### Films with (11-20) faces: band gap and mean nearest-neighbour distance

The table below lists the band gap and mean nearest-neighbour distance of 8 films with (11-20) faces, all calculated with r2SCAN in the unnamed plane-wave code.

```
crystal            crystal structure    film  band gap (eV)  mean nearest-neighbour distance (Å)
MgCdTe2(11-20)                  P3m1   9.1 Å            2.5                               2.7596
BaPdAs(11-20)                  P-6m2   4.3 Å            0.0                               2.6416
Zr2S(11-20)                CdI2 type  14.1 Å            0.0                               2.5567
MgCdSeS(11-20)                  P3m1   8.3 Å            2.8                               2.4598
Ga4BSb2As3(11-20)                R3m   6.0 Å            0.2                               2.3913
AlP(11-20)                  wurtzite  17.4 Å            2.2                               2.3465
Sc3AlN4(11-20)                  R-3m   7.7 Å            0.6                               2.0711
WN2(11-20)                     P-6m2   4.3 Å            0.0                               1.5523
```

Of the crystals in the table, MgCdTe2(11-20) has the largest mean nearest-neighbour distance, at 2.7596 Å, and WN2(11-20) has the smallest mean nearest-neighbour distance, at 1.5523 Å. Sorting by mean nearest-neighbour distance leaves the band gap without a clear pattern. Ga4BSb2As3(11-20) (2.3913 Å) and AlP(11-20) (2.3465 Å) match closely in mean nearest-neighbour distance. In band gap they are clearly apart, with 0.2 eV and 2.2 eV.